The table holds minimum optical phonon frequencies for 13 crystals that contain scandium. The values come from PBE calculations run in VASP 6.6.1. Unlike the other columns, the mean atomic mass needs no calculation beyond the formula.

| crystal | mean atomic mass (u) | min. optical phonon at Γ (cm⁻¹) |
|---|---|---|
| ScAlMgO4 (R3m) | 22.9 | 139.41 |
| Sc2AlInN4 (Cmmm) | 36.0 | 132.32 |
| NaScO2 (I4_1/amd) | 25.0 | 110.96 |
| ScNi2 (cubic Laves) | 54.1 | 106.09 |
| ScZnGaO4 (R3m) | 34.9 | 99.12 |
| Sc2PdPt (Heusler) | 97.9 | 65.83 |
| ScHf2Nb (Pmm2) | 123.7 | 60.38 |
| Sc2SnPbO6 (R-3) | 51.2 | 53.63 |
| ScBN2 (P3m1) | 20.9 | 29.50 |
| NaLiSc2Te4 (P4/mmm) | 78.8 | 21.96 |
| Sc3Ga2N5 (I4/mmm) | 34.4 | 20.81 |
| Sc2GeS4 (I-4m2) | 41.5 | -42.88 |
| Sc2GaInO6 (P-6m2) | 37.0 | -119.60 |

Here mean atomic mass and minimum optical phonon frequency vary without a clear connection. Where the table gives a negative frequency, read it as imaginary. Such a mode indicates that the structure cannot remain stable in this form.